Crystals of space group I4mm: longitudinal speed of sound, Young's modulus and volume per atom

11 crystals of space group I4mm. Columns: longitudinal speed of sound, Young's modulus and volume per atom. Values calculated with PET-OMat-S, run in UPET.

```
crystal      longitudinal speed of sound (km/s)  Young's modulus (GPa)  volume per atom (Å³)
Li4Zr3Ti                                    3.8                  41.73                21.131
CaZn3Ga                                     4.0                  53.17                19.475
BaCuGe3                                     3.9                  73.04                21.838
AlCuAg                                      4.4                  79.79                14.699
YVAl6                                       6.8                 145.04                17.174
Al3InCo2Ni2                                 5.8                 160.30                12.774
AlNiPt                                      4.8                 169.10                13.214
AlWMo                                       5.2                 210.79                15.702
ZrTiNbN3                                    7.6                 291.70                11.059
HfTi3NbN5                                   7.7                 356.74                10.424
TiTaVC3                                     7.8                 453.19                10.233
```

Where the volume per atom is larger, the Young's modulus is mostly lower. AlWMo and Al3InCo2Ni2 go against the trend. Volume per atom: 15.702 Å³ and 12.774 Å³. Young's modulus: 210.79 GPa and 160.30 GPa, so the Young's modulus of AlWMo is higher.